**The maximum zone-centre phonon frequency without LO shift, Debye temperature and bulk modulus of crystals that contain tantalum**

Below are 9 crystals that contain tantalum. For each, the maximum zone-centre phonon frequency without LO shift, Debye temperature and bulk modulus were calculated. The calculations used PET-OMat-S in UPET.

```
crystal             max. phonon at Γ, no LO shift (cm⁻¹)  elastic Debye temperature (K)  bulk modulus (GPa)
TaAlGa2 (I-4m2)                                    283.1                            389                 133
Ti2TaNi3Ge3 (Amm2)                                 298.7                            385                 163
Ta4Si3Ge (Pmmm)                                    379.8                            342                 168
TaNbAl2O8 (Cm)                                     919.3                            561                 177
TaNbMoP3 (Amm2)                                    398.6                            510                 195
TaCo6W (P4/mmm)                                    255.2                            465                 234
TaIrO4 (Pmmm)                                      727.2                            410                 244
TaNbVC3 (P3m1)                                     633.1                            663                 290
HfTaWC3 (I4mm)                                     656.7                            517                 291
```

The bulk modulus is highest for HfTaWC3 and lowest for TaAlGa2. The values are 291 GPa and 133 GPa. In most pairs of crystals, the one with the higher Debye temperature also has the higher bulk modulus. Check TaNbAl2O8 and TaIrO4 for yourself. TaNbAl2O8 has the higher Debye temperature (561 K, against 410 K for TaIrO4), yet its bulk modulus (177 GPa) is lower than that of TaIrO4 (244 GPa). With 510 K and 517 K, the Debye temperature of TaNbMoP3 and HfTaWC3 is nearly the same. The bulk modulus of TaNbMoP3 is 195 GPa, that of HfTaWC3 is 291 GPa.